Calculations with LAK in VASP 6.6.1 supplied the volume per atom, density of states near the Fermi level and density for the 9 crystals of space group Pm-3m listed here.

| crystal | volume per atom (Å³) | DOS within 0.2 eV of the Fermi level (states/eV per atom) | density (g/cm³) |
|---|---|---|---|
| Lu3MgO | 21.12 | 0.513 | 8.887 |
| Ge | 20.40 | 0.457 | 5.912 |
| Sc3GaO | 16.93 | 0.638 | 4.326 |
| As | 20.53 | 0.386 | 6.061 |
| Mg3CuO4 | 9.36 | 0.170 | 4.448 |
| Ni3HgC | 12.00 | 0.796 | 10.756 |
| Sc3AlO | 17.24 | 0.700 | 3.426 |
| Sc3TlB | 21.16 | 0.823 | 5.494 |
| Sc3InO | 18.27 | 0.722 | 4.830 |

Among these crystals, Sc3TlB has the highest density of states near the Fermi level, at 0.823 states/eV per atom, and Mg3CuO4 the lowest, at 0.170 states/eV per atom. In this table, the density of states near the Fermi level and the volume per atom show no clear relation to each other. The 4 crystals that contain scandium have a mean density of states near the Fermi level of 0.721 states/eV per atom, the others one of 0.464 states/eV per atom. The sequence Sc3AlO 0.700 states/eV per atom, Sc3GaO 0.638 states/eV per atom, Sc3InO 0.722 states/eV per atom exchanges one element for the next one down its group, but the density of states near the Fermi level changes direction along the way.